Calculated volume per atom and transverse speed of sound for crystals of space group P-3m1 that contain oxygen

This table lists the volume per atom and transverse speed of sound of 7 crystals of space group P-3m1 that contain oxygen. The values were calculated with PET-OMAD-S in UPET 0.3.1.

| crystal | volume per atom (Å³) | transverse speed of sound (km/s) |
|---|---|---|
| Ag2W3O9 | 12.4 | 3.3 |
| BaSrO2 | 18.3 | 2.4 |
| CrW2O9 | 13.0 | 4.2 |
| ReW2O9 | 13.6 | 4.2 |
| Y2O3 | 13.2 | 2.9 |
| WMo2O9 | 13.7 | 4.7 |
| W2TeO9 | 14.0 | 4.4 |

There is no obvious pattern linking the transverse speed of sound to the volume per atom in these data. WMo2O9 has a transverse speed of sound of 4.7 km/s. This is the highest transverse speed of sound in the table. BaSrO2 has the lowest transverse speed of sound, at 2.4 km/s.